### Formation energy, lattice parameter a and minimum optical phonon frequency of crystals of space group R3m that contain nitrogen

Values for formation energy, lattice parameter a and minimum optical phonon frequency of 10 crystals of space group R3m that contain nitrogen come from r2SCAN calculations run in VASP 6.6.1.

<table>
<tr><th>crystal</th><th>formation energy (eV/atom)</th><th>a (Å)</th><th>min. optical phonon at Γ (cm⁻¹)</th></tr>
<tr><td>AlInSbN</td><td>-0.107</td><td>3.92</td><td>68.91</td></tr>
<tr><td>ScInN2</td><td>-0.992</td><td>3.51</td><td>110.23</td></tr>
<tr><td>GaInN2</td><td>-0.313</td><td>3.36</td><td>106.42</td></tr>
<tr><td>InAlN2</td><td>-0.770</td><td>3.30</td><td>146.72</td></tr>
<tr><td>AlBPN</td><td>-0.429</td><td>3.16</td><td>210.62</td></tr>
<tr><td>AlN</td><td>-1.677</td><td>3.09</td><td>144.96</td></tr>
<tr><td>InBN2</td><td>0.030</td><td>3.08</td><td>82.68</td></tr>
<tr><td>B2PN</td><td>-0.337</td><td>2.91</td><td>307.25</td></tr>
<tr><td>GaBN2</td><td>-0.595</td><td>2.89</td><td>271.35</td></tr>
<tr><td>AlBN2</td><td>-1.137</td><td>2.85</td><td>318.69</td></tr>
</table>

- Crystals with a larger lattice parameter a mostly have a lower minimum optical phonon frequency.
- InAlN2 breaks the pattern relative to InBN2, with a larger lattice parameter a (3.30 Å vs 3.08 Å) but a higher minimum optical phonon frequency (146.72 cm⁻¹ vs 82.68 cm⁻¹).
- Going down the group (AlBN2 318.69 cm⁻¹, GaBN2 271.35 cm⁻¹, InBN2 82.68 cm⁻¹), the minimum optical phonon frequency falls at each step.
- Averaged over the 5 crystals that contain indium, the minimum optical phonon frequency is 102.99 cm⁻¹, against 250.57 cm⁻¹ for the rest.
- At 318.69 cm⁻¹, the minimum optical phonon frequency of AlBN2 is the highest here. The minimum optical phonon frequency of AlInSbN, 68.91 cm⁻¹, is the lowest.